For each of 8 sheets that contain chlorine, the file records the band gap, effective hole mass and energy above the bulk as calculated with r2SCAN+D3(BJ) using GPAW.

| crystal | form | band gap (eV) | hole mass (mₑ) | energy above the bulk (J/m²) |
|---|---|---|---|---|
| GaTeCl | 2 layers | 2.654 | 0.334 | 0.2 |
| BiClO | single layer | 3.182 | 0.779 | 0.4 |
| ZnCdBr2Cl2 | 2 layers | 4.002 | 0.855 | 0.2 |
| CdCl2 | single layer | 4.689 | 1.074 | 0.2 |
| BiTeCl | single layer | 2.148 | 1.258 | 0.3 |
| AlCl3 | 2 layers | 6.049 | 1.829 | 0.2 |
| YCl3 | single layer | 5.552 | 2.953 | 0.1 |
| MgCl2 | 2 layers | 6.869 | 6.048 | 0.2 |

- The values of effective hole mass span from 0.334 mₑ (GaTeCl) up to 6.048 mₑ (MgCl2).
- There is a broad tendency for a larger effective hole mass to go with a larger band gap.
- BiTeCl and BiClO go against this tendency. The effective hole mass of BiTeCl is larger (1.258 mₑ compared with 0.779 mₑ), but its band gap, at 2.148 eV, is smaller than the 3.182 eV of BiClO.